The table lists the Fermi velocity and density of states near the Fermi level of 17 crystals of two elements, calculated with WC+SOC in Elk. Structures had been relaxed with PBEsol before these calculations. No calculation lies behind the mean atomic mass. The formula fixes it.

| crystal | structure | mean Fermi velocity (×10⁵ m/s) | DOS within 0.2 eV of the Fermi level (states/eV per atom) | mean atomic mass (u) |
|---|---|---|---|---|
| ZnIn | CsCl type | 15.3 | 0.4 | 90.10 |
| ZnAu | CsCl type | 14.3 | 0.2 | 131.18 |
| Al2Cu | antifluorite | 11.3 | 0.3 | 39.17 |
| In2Au | antifluorite | 11.0 | 0.4 | 142.20 |
| LiZn | CsCl type | 10.6 | 0.3 | 36.16 |
| Al2Pd | antifluorite | 10.5 | 0.4 | 53.46 |
| AlTe | rock salt | 9.9 | 0.4 | 77.29 |
| Al2Pt | antifluorite | 9.6 | 0.4 | 83.01 |
| TaC | rock salt | 9.4 | 0.3 | 96.48 |
| LuAu | CsCl type | 6.9 | 0.5 | 185.97 |
| ZnTe | rock salt | 6.2 | 0.5 | 96.49 |
| PdTe | NiAs type | 5.7 | 0.5 | 117.01 |
| RhTe | NiAs type | 5.5 | 0.6 | 115.25 |
| FeNi | P4/mmm | 4.3 | 0.6 | 57.27 |
| NiRu | P4/mmm | 3.8 | 1.3 | 79.88 |
| CoNi | P4/mmm | 3.0 | 1.1 | 58.81 |
| MnTe | NiAs type | 2.9 | 0.4 | 91.27 |

Crystals with a higher density of states near the Fermi level mostly have a lower Fermi velocity. An exception: ZnIn, with density of states near the Fermi level 0.4 states/eV per atom, has a Fermi velocity of 15.3 ×10⁵ m/s, while TaC, with density of states near the Fermi level 0.3 states/eV per atom, has 9.4 ×10⁵ m/s. So ZnIn has the higher density of states near the Fermi level, but its Fermi velocity is higher. Of all entries, ZnIn has the highest Fermi velocity, at 15.3 ×10⁵ m/s, and MnTe the lowest, at 2.9 ×10⁵ m/s.